Crystals of space group R-3: calculated minimum direct gap and effective hole mass

For 7 crystals of space group R-3, the table gives the minimum direct gap and effective hole mass as we calculate them with r2SCAN+D3(BJ), using GPAW.

<table>
<tr><th>crystal</th><th>minimum direct gap (eV)</th><th>hole mass (mₑ)</th></tr>
<tr><td>Si2H2O3</td><td>7.066</td><td>5.624</td></tr>
<tr><td>Ge2H2O3</td><td>5.239</td><td>2.414</td></tr>
<tr><td>ScCl3</td><td>4.279</td><td>1.510</td></tr>
<tr><td>BiI3</td><td>2.762</td><td>1.246</td></tr>
<tr><td>Zr2HfSe6</td><td>1.376</td><td>0.548</td></tr>
<tr><td>SiSbTe3</td><td>0.741</td><td>0.692</td></tr>
<tr><td>GeBiTe3</td><td>0.632</td><td>0.503</td></tr>
</table>

Crystals with a larger effective hole mass mostly have a larger minimum direct gap as well. SiSbTe3 and Zr2HfSe6 go against this tendency. The effective hole mass of SiSbTe3 is larger (0.692 mₑ against 0.548 mₑ), yet its minimum direct gap is smaller (0.741 eV against 1.376 eV). The minimum direct gap ranges from 0.632 eV for GeBiTe3 to 7.066 eV for Si2H2O3.